Each of the 6 crystals that contain magnesium in the table was calculated with PBEsol0 in VASP 6.6.1, and the columns give the bulk modulus, longitudinal speed of sound and Young's modulus that came out.

\begin{tabular}{lrrrr}
\hline
crystal & structure & bulk modulus (GPa) & longitudinal speed of sound (km/s) & Young's modulus (GPa) \\
\hline
MgZnO2 & P4/mmm & 192 & 7.9 & 275.54 \\
MgO & rock salt & 179 & 10.0 & 334.69 \\
MgCd3S4 & P-43m & 65 & 4.6 & 52.11 \\
MgCdS2 & P-4m2 & 64 & 5.0 & 52.69 \\
Mg3CdS4 & P-43m & 63 & 5.6 & 53.52 \\
MgS & zinc blende & 62 & 6.5 & 54.32 \\
\hline
\end{tabular}

Among these crystals, MgCd3S4 has the lowest longitudinal speed of sound, 4.6 km/s, while MgO has the highest longitudinal speed of sound, 10.0 km/s. Sorting the crystals by Young's modulus gives exactly the same order as sorting them by longitudinal speed of sound, with no exception. Averaged over the 3 crystals that contain cadmium, the longitudinal speed of sound is 5.1 km/s. For the remaining crystals the average is 8.1 km/s.